## Calculated formation energy and lattice parameter a of crystals of the CsCl type that contain silicon

This table contains calculated formation energy and lattice parameter a for 9 crystals of the CsCl type that contain silicon. Method: PET-OMAD-S. Code: UPET. Mean atomic masses are derived from the formulas, not from the calculations.

```
crystal	formation energy (eV/atom)	mean atomic mass (u)	a (Å)
SiPb	0.51	118	3.5829
PtSi	-0.30	112	3.0523
IrSi	-0.37	110	2.9738
OsSi	-0.41	109	2.9343
WSi	0.02	106	3.0324
SiSn	0.37	73	3.4469
PdSi	-0.35	67	3.0267
RuSi	-0.72	65	2.9087
GaSi	0.31	49	3.1877
```

The formation energy ranges from −0.72 eV/atom for RuSi to 0.51 eV/atom for SiPb. The table shows a broad positive relation between formation energy and lattice parameter a: a higher formation energy usually accompanies a larger lattice parameter a. The trend does not hold for WSi relative to PtSi: formation energy 0.02 eV/atom against −0.30 eV/atom, lattice parameter a 3.0324 Å against 3.0523 Å. The crystal with the higher formation energy thus has the smaller lattice parameter a.